**Crystals of space group P4/nmm: width of the top valence band and band gap**

The table lists the width of the top valence band and band gap of 6 crystals of space group P4/nmm, calculated with PBEsol in the unnamed plane-wave code.

| crystal | top valence band width (eV) | band gap (eV) |
|---|---|---|
| ZrSeO | 2.7 | 0.4 |
| WO3 | 1.5 | 0.6 |
| LaAgSO | 1.4 | 1.3 |
| BaCuSF | 1.2 | 1.5 |
| BeS | 2.6 | 3.4 |
| YOF | 1.0 | 5.0 |

In most cases, a crystal with a larger band gap has a smaller width of the top valence band. BeS has a larger band gap than LaAgSO (3.4 eV against 1.3 eV). Its width of the top valence band, at 2.6 eV, is nevertheless larger than the 1.4 eV of LaAgSO. Of the crystals listed, ZrSeO has the largest width of the top valence band, at 2.7 eV, and YOF the smallest, at 1.0 eV. Calculations with PBEsol usually give band gaps smaller than the measured ones.